Computed density, minimum direct gap and volume per atom for crystals of space group I-4m2 that contain sulfur

With PBEsol in VASP, the density, minimum direct gap and volume per atom were calculated for 15 crystals of space group I-4m2 that contain sulfur, and the table collects the results. The column of mean atomic mass is derived from the formula rather than calculated.

```
crystal     mean atomic mass (u)  density (g/cm³)  minimum direct gap (eV)  volume per atom (Å³)
Pb5TeS4                    129.2            5.807                    0.394                 36.94
Cd3Se2S                     87.9            5.395                    0.607                 27.05
LaAlS3                      52.4            3.428                    0.478                 25.39
Cd3Hg2S5                    89.9            5.946                    0.287                 25.10
Cd2HgS3                     86.9            5.765                    0.438                 25.04
Mg5TeS4                     37.7            2.568                    1.880                 24.40
MgCd2S3                     57.6            3.981                    1.641                 24.01
ZnCd2SeS2                   72.2            5.028                    0.942                 23.85
Mg3Hg2S5                    63.4            4.449                    0.989                 23.68
Mg7Se2S5                    34.9            2.464                    2.844                 23.51
Zn3Se2S                     64.4            5.016                    1.436                 21.31
Sc2GeS4                     41.5            3.463                    0.887                 19.92
Zn5SeS4                     53.4            4.471                    1.811                 19.84
Be4CdSe3S2                  44.9            4.231                    2.041                 17.64
Be4CdS5                     30.9            3.212                    2.646                 15.96
```

A higher mean atomic mass mostly goes with a higher density. The tendency does not hold for Pb5TeS4 and Cd3Hg2S5: the mean atomic mass of Pb5TeS4 is higher (129.2 u against 89.9 u), but its density, 5.807 g/cm³, is lower than that of Cd3Hg2S5, 5.946 g/cm³.

No crystal in the table exceeds the density of Cd3Hg2S5 (5.946 g/cm³), and none falls below that of Mg7Se2S5 (2.464 g/cm³). A mean density of 3.365 g/cm³ holds for the 4 crystals that contain magnesium, and one of 4.706 g/cm³ for the others.